# Computed values for crystals that contain silicon: band gaps

Calculations with r2SCAN+D4 in VASP 6.6.1 give the band gaps of the 11 crystals that contain silicon listed in the table below. The geometry of each crystal comes from an earlier relaxation with r2SCAN+D3(BJ), which is a different method from the one used here. One column stands apart: the mean atomic mass is fixed by the formula and is not a result of the calculations.

```
crystal,structure,mean atomic mass (u),band gap (eV)
SiTe2,Ibam,94.4,0.415
SiTe2,C2/c,94.4,0.516
SiBr4,P2_1/c,69.5,4.661
SiTeS,Ima2,62.6,1.300
SiSe2,Ibam,62.0,2.057
Ga2CdSiO6,P-6m2,37.6,0.000
ZnGa2SiO6,P-6m2,32.9,0.000
Ga2CuSiO6,P-6m2,32.7,0.000
SiS2,Ibam,30.7,3.142
SiP2,Pbam,30.0,1.349
MgGa2SiO6,P-6m2,28.8,1.413
```

Between the mean atomic mass and the band gap no clear relation can be seen in this table. Along the series SiS2 3.142 eV, SiSe2 2.057 eV, SiTe2 (Ibam) 0.415 eV, in which a single element moves down its group, the band gap goes down with every step.